Calculated distance to the site's neighbours and substitution energy of point defects in crystals that contain tantalum

Using PBEsol in Quantum ESPRESSO, distance to the site's neighbours and substitution energy were calculated for 9 point defects in crystals that contain tantalum, and the table gives the results.

```
crystal    crystal structure                      defect  mean distance to neighbours (Å)  substitution energy (eV)
TaV2             cubic Laves  Hf-doped, cell of 24 atoms                            2.986                     0.521
TiTaSi2                 Immm  Zr-doped, cell of 32 atoms                            2.856                     0.245
Ta3Ru                 P4/mmm  Ag-doped, cell of 32 atoms                            2.788                     2.314
TaNi5                  F-43m  Fe-doped, cell of 24 atoms                            2.732                     0.558
TaNbP2                  Imm2  Ti-doped, cell of 36 atoms                            2.496                    −0.307
LiTaO3                   R3c  Pd-doped, cell of 40 atoms                            2.322                     5.487
TaNb2N3                 Amm2   W-doped, cell of 30 atoms                            2.188                     1.554
K3Ta2NbO9             P4/mmm   F-doped, cell of 60 atoms                            2.175                    −0.714
TaNbN                   P31m   C-doped, cell of 27 atoms                            2.156                     1.224
```

Looking at the substitution energy alone, the range runs from −0.714 eV for F-doped K3Ta2NbO9 to 5.487 eV for Pd-doped LiTaO3. No clear link between the substitution energy and the distance to the site's neighbours can be seen here.